The table lists the lattice parameter a, density of states near the Fermi level and formation energy of 7 crystals of space group C222, calculated with r2SCAN+SOC in the unnamed code. Mean atomic masses need no calculation of the kind above. They are read off the chemical formula.

```
crystal   a (Å)  DOS within 0.2 eV of the Fermi level (states/eV per atom)  formation energy (eV/atom)  mean atomic mass (u)
Ti2VGe6   4.858                                                      0.375                     −0.3034                 64.72
Ti2TaGe6  4.930                                                      0.316                     −0.3369                 79.16
Ti2NbGe6  4.937                                                      0.329                     −0.3773                 69.38
TiMo2Si6  4.678                                                      0.333                     −0.4712                 45.36
TiV2Si6   4.602                                                      0.312                     −0.4812                 35.36
TiTa2Si6  4.742                                                      0.226                     −0.4962                 64.25
TiNb2Si6  4.757                                                      0.242                     −0.5420                 44.69
```

Crystals with a larger lattice parameter a mostly have a higher mean atomic mass as well. The tendency does not hold for Ti2NbGe6 and Ti2TaGe6. Although Ti2NbGe6 has a larger lattice parameter a (4.937 Å against 4.930 Å), its mean atomic mass of 69.38 u is lower than the 79.16 u of Ti2TaGe6. Of all entries, Ti2NbGe6 has the largest lattice parameter a (4.937 Å) and TiV2Si6 the smallest lattice parameter a (4.602 Å).